This table contains 12 crystals that contain antimony together with their elastic constant C13, elastic constant C44 and Poisson's ratio, each calculated with PET-OMAD-S as implemented in UPET.

```
crystal,C13 (GPa),C44 (GPa),Poisson's ratio
Ba2Sb (I4/mmm),15.81,11.27,0.25
AlSb (NiAs type),46.13,15.83,0.38
AlIn4Sb2As3 (R3m),29.41,20.29,0.30
Ga6InSb7 (R3m),25.07,21.62,0.28
Al4InSb5 (R3m),25.94,23.45,0.27
AlGa2Sb3 (P3m1),24.57,24.04,0.26
La2ZnAgSb4 (P-4m2),47.20,26.44,0.31
AlIn6Sb7 (I-4m2),36.46,28.96,0.29
Al2GaSbAs2 (P3m1),31.47,29.31,0.27
Ga5Sb2As2P (R3m),31.12,29.73,0.26
ZnGeSb2 (I-42d),38.55,32.67,0.28
Al4SbP2N (P-4m2),72.04,49.33,0.32
```

The Poisson's ratio ranges from 0.25 for Ba2Sb to 0.38 for AlSb. Crystals with a higher Poisson's ratio tend to have a higher elastic constant C13, although not without exception. An exception is Ga6InSb7: its Poisson's ratio is higher than that of Ga5Sb2As2P (0.28 against 0.26), yet its elastic constant C13 is lower (25.07 GPa against 31.12 GPa). A further exception is AlIn4Sb2As3: its Poisson's ratio of 0.30 is higher than that of ZnGeSb2 (0.28), yet its elastic constant C13 of 29.41 GPa is lower than that of ZnGeSb2 (38.55 GPa). Averaged over the 4 crystals that contain gallium, the Poisson's ratio is 0.27, while the other crystals give a mean of 0.30. Whether each of these crystals can be made is not determined by these calculations, and some are known only on paper.